Table: net spin moments per atom of crystals of 5 elements

For 7 crystals of 5 elements, the table lists net spin moments per atom. These are calculated values, obtained with revPBE in Quantum ESPRESSO. Bear in mind that the structures were relaxed with a different method, PBE, before these runs. I worked out the mean atomic mass from each formula, so it isn't a product of the calculations.

| crystal | net moment per atom (μB) | mean atomic mass (u) |
|---|---|---|
| BaSr2CdFe2O6 (Cm) | 0.55 | 52.7 |
| CaNbFePbO6 (F-43m) | 0.22 | 49.2 |
| Ru2PbAs2H2O10 (C2/m) | 0.12 | 42.4 |
| BaCaNbFeO6 (F-43m) | 0.50 | 42.2 |
| SrCaNbFeO6 (F-43m) | 0.10 | 37.2 |
| Fe2PbAs2H2O10 (C2/m) | 0.58 | 37.1 |
| Li4VMnCo2P4 (I-42m) | 0.18 | 31.3 |

The net spin moment per atom and the mean atomic mass seem to vary quite independently of each other in these crystals. Of all the crystals here, Fe2PbAs2H2O10 has the largest net spin moment per atom (0.58 μB) and SrCaNbFeO6 the smallest (0.10 μB).